All 8 crystals that contain arsenic in the table were run through CP2K with PBE+D3 to obtain their bulk modulus, formation energy and Poisson's ratio.

```
crystal     structure  bulk modulus (GPa)  formation energy (eV/atom)  Poisson's ratio
Al5GaAsPN4         P3              127.93                       −0.80           0.2559
Al3As2P          P3m1               74.31                       −0.54           0.2562
Al3SbAsP         P3m1               65.28                       −0.37           0.2556
Al4Sb2AsP          Pm               62.58                       −0.34           0.2553
Ga3In2As4P        R3m               60.23                       −0.31           0.2638
Al2SbAs         P-4m2               59.38                       −0.30           0.2600
AlIn3SbAs3       P3m1               50.82                       −0.21           0.2944
AlTlAsP          P3m1               58.35                       −0.14           0.2882
```

At the top of the range sits AlIn3SbAs3, with a Poisson's ratio of 0.2944. Al4Sb2AsP is at the bottom with 0.2553. On the whole, bulk modulus and Poisson's ratio move in opposite directions. Where the bulk modulus is higher, the Poisson's ratio is mostly lower. An exception is Al5GaAsPN4 against Al4Sb2AsP. Its bulk modulus is higher (127.93 GPa against 62.58 GPa), yet its Poisson's ratio is higher (0.2559 against 0.2553).